Work function and surface energy of films with (010) faces that contain antimony

Below are work function and surface energy of 8 films with (010) faces that contain antimony. All values were calculated with PBEsol using GPAW.

```json
[
  {"crystal": "Y2Mn2AlSb(010)", "crystal structure": "Amm2", "film": "5.9 Å", "work function (eV)": 3.5, "surface energy (J/m²)": 1.423},
  {"crystal": "InNi2Sb(010)", "crystal structure": "Pmn2_1", "film": "18.3 Å", "work function (eV)": 4.2, "surface energy (J/m²)": 1.253},
  {"crystal": "In3SbP2(010)", "crystal structure": "Imm2", "film": "6.5 Å", "work function (eV)": 4.6, "surface energy (J/m²)": 0.694},
  {"crystal": "TaNbSb2(010)", "crystal structure": "Imm2", "film": "9.3 Å", "work function (eV)": 4.6, "surface energy (J/m²)": 1.992},
  {"crystal": "AlIn2Sb2P(010)", "crystal structure": "Imm2", "film": "6.6 Å", "work function (eV)": 4.7, "surface energy (J/m²)": 0.599},
  {"crystal": "WSbP(010)", "crystal structure": "Cmc2_1", "film": "12.1 Å", "work function (eV)": 4.7, "surface energy (J/m²)": 1.246},
  {"crystal": "Ga5Sb4As(010)", "crystal structure": "Cm", "film": "6.4 Å", "work function (eV)": 4.7, "surface energy (J/m²)": 0.591},
  {"crystal": "Al2Ga3Sb4As(010)", "crystal structure": "Cm", "film": "6.4 Å", "work function (eV)": 4.9, "surface energy (J/m²)": 0.621}
]
```

Crystals with a larger work function mostly have a lower surface energy. Compare Al2Ga3Sb4As(010) with Ga5Sb4As(010): work function 4.9 eV and 4.7 eV, surface energy 0.621 J/m² and 0.591 J/m². Here the larger work function comes with the higher surface energy.